### Computed maximum atomic spin moment and volume per atom for crystals that contain copper

For 11 crystals that contain copper, we calculated the maximum atomic spin moment and volume per atom with r2SCAN, using VASP 6.6.1. The results are collected in the table below. Unlike the calculated values, the mean atomic mass comes from the formula rather than from the calculations. These results say nothing about whether every crystal here can be made. Some are known only from calculations.

| crystal | max. spin moment of an atom (μB) | volume per atom (Å³) | mean atomic mass (u) |
|---|---|---|---|
| TiZnCu2Te4 (Aem2) | 0.274 | 27.590 | 94 |
| MnCu2SnSe4 (I-42m) | 4.347 | 23.687 | 77 |
| SmGa3Cu (I-4m2) | 5.331 | 18.598 | 85 |
| BaCuO2 (Pmma) | 0.524 | 15.868 | 58 |
| MgCdCu2O4 (Pm) | 0.672 | 12.418 | 41 |
| Cu2H3IO3 (R-3m) | 0.652 | 11.911 | 34 |
| In2CuGeO6 (P-6m2) | 0.734 | 11.719 | 46 |
| Cu3Sn4O12 (Im-3) | 0.227 | 11.549 | 45 |
| MgCuMo2O8 (P2) | 0.687 | 10.820 | 34 |
| Ni7Cu (Fm-3m) | 0.718 | 10.616 | 59 |
| Li2CuF4 (P2_1/c) | 0.746 | 9.547 | 22 |

Crystals with a higher mean atomic mass tend to have a larger volume per atom as well, though not necessarily without exceptions. The trend does not hold for Ni7Cu and MgCdCu2O4. Although the mean atomic mass of Ni7Cu is higher (59 u versus 41 u), its volume per atom (10.616 Å³) is smaller than that of MgCdCu2O4 (12.418 Å³).

Another case runs against the tendency as well. Although the mean atomic mass of Cu3Sn4O12 (45 u) is higher than that of Cu2H3IO3 (34 u), the volume per atom of Cu3Sn4O12 is smaller than that of Cu2H3IO3, with 11.549 Å³ against 11.911 Å³. At the top end of the volume per atom values sits TiZnCu2Te4 with 27.590 Å³. At the bottom end is Li2CuF4 with 9.547 Å³. The mean volume per atom is 12.381 Å³ among the 6 entries that contain oxygen and 18.008 Å³ among those that do not.